Crystals of space group P6_3/mmc that contain arsenic: density, volume per atom and density of states near the Fermi level

For 13 crystals of space group P6_3/mmc that contain arsenic, the table gives the density, volume per atom and density of states near the Fermi level as obtained from PBEsol calculations carried out with VASP.

| crystal | density (g/cm³) | volume per atom (Å³) | DOS within 0.2 eV of the Fermi level (states/eV per atom) |
|---|---|---|---|
| Zr3As | 7.421 | 19.5 | 1.1 |
| Ni3As | 9.376 | 11.1 | 0.9 |
| SrIrAs | 8.626 | 22.8 | 0.8 |
| K2HgAs | 4.763 | 30.8 | 0.7 |
| BaHgAs | 7.894 | 28.9 | 0.5 |
| BaInAs | 5.920 | 30.6 | 0.5 |
| MoAs | 8.949 | 15.9 | 0.5 |
| TiCuAs | 7.082 | 14.6 | 0.5 |
| K2InAs | 3.526 | 31.5 | 0.4 |
| Nb2SiAs | 7.001 | 17.1 | 0.4 |
| ZrAs | 6.926 | 19.9 | 0.3 |
| Li2CuAs | 4.339 | 14.6 | 0.1 |
| ScAs | 4.062 | 24.5 | 0.1 |

The density of states near the Fermi level and the density go roughly hand in hand: a higher density of states near the Fermi level usually comes with a higher density. An exception is found in Zr3As and MoAs, where the crystal with the higher density of states near the Fermi level, Zr3As (1.1 states/eV per atom against 0.5 states/eV per atom), has the lower density, 7.421 g/cm³ against 8.949 g/cm³. Another case of this kind is K2HgAs compared with Nb2SiAs. Although the density of states near the Fermi level of K2HgAs (0.7 states/eV per atom) is higher than that of Nb2SiAs (0.4 states/eV per atom), the density of K2HgAs (4.763 g/cm³) is lower than that of Nb2SiAs (7.001 g/cm³). The highest density in the table belongs to Ni3As (9.376 g/cm³), the lowest to K2InAs (3.526 g/cm³).